The table lists the band gap and longitudinal speed of sound of 12 crystals of space group P2_1/m, calculated with PBEsol in the unnamed code.

| crystal | band gap (eV) | longitudinal speed of sound (km/s) |
|---|---|---|
| InAu3BiSb | 0.000 | 2.778 |
| YSc2N3 | 0.000 | 8.781 |
| ZrHfSe4 | 0.406 | 3.977 |
| Bi4SeS5 | 1.035 | 2.930 |
| SiSn2N4 | 1.075 | 6.328 |
| Ge2SnN4 | 1.134 | 6.491 |
| YAl2N3 | 1.431 | 7.880 |
| Mg2CdO3 | 1.917 | 6.904 |
| TiSnO3 | 2.024 | 4.011 |
| Mg2ZnO3 | 3.031 | 7.949 |
| SrSeO3 | 3.626 | 4.391 |
| BaSeO3 | 3.764 | 4.022 |

Longitudinal speed of sound and band gap show no consistent trend with respect to each other here. For TiSnO3 and BaSeO3 the longitudinal speed of sound nearly matches (4.011 km/s, 4.022 km/s), while the band gap clearly does not (2.024 eV, 3.764 eV). Of all entries, the longitudinal speed of sound is highest for YSc2N3, at 8.781 km/s, and lowest for InAu3BiSb, at 2.778 km/s.

PBEsol tends to underestimate band gaps relative to experiment.